What follows is a table of 8 films that contain germanium together with their ionisation energy, electron affinity and minimum direct gap. The values are not measured but calculated, using vdW-DF2 as implemented in SIESTA 5.4.2. The crystal structures used here had been relaxed beforehand with PBE.

```
crystal         crystal structure              film  ionisation energy (eV)  electron affinity (eV)  minimum direct gap (eV)
SiGeO4(110)                C222_1             5.1 Å                   8.720                   4.656                      4.1
TiGeO4(010)                  Cmmm             9.8 Å                   7.717                   7.110                      0.6
GeSnS2(010)                    Cm             5.9 Å                   4.854                   4.089                      1.1
ZnGeN2(11-20)                 R3m             9.7 Å                   5.665                   5.390                      0.3
ZnGeSeC(11-20)                R3m             7.1 Å                   5.078                   4.533                      0.7
GeSnO4(010)                  Cmmm            13.3 Å                   7.652                   7.024                      0.7
SiGe2(100)                  I-4m2   8.0 Å, H-capped                   4.889                   3.647                      1.2
SiGe(001)                    Pmma  11.2 Å, H-capped                   5.192                   3.819                      1.4
```

The ionisation energy and the electron affinity tend to go together: where the ionisation energy is higher, the electron affinity is mostly larger as well. The tendency does not hold everywhere. Compared with GeSnO4(010), SiGeO4(110) has the higher ionisation energy (8.720 eV against 7.652 eV) but an electron affinity that is smaller, 4.656 eV against 7.024 eV. Among these crystals the ionisation energy is highest for SiGeO4(110), at 8.720 eV, and lowest for GeSnS2(010), at 4.854 eV.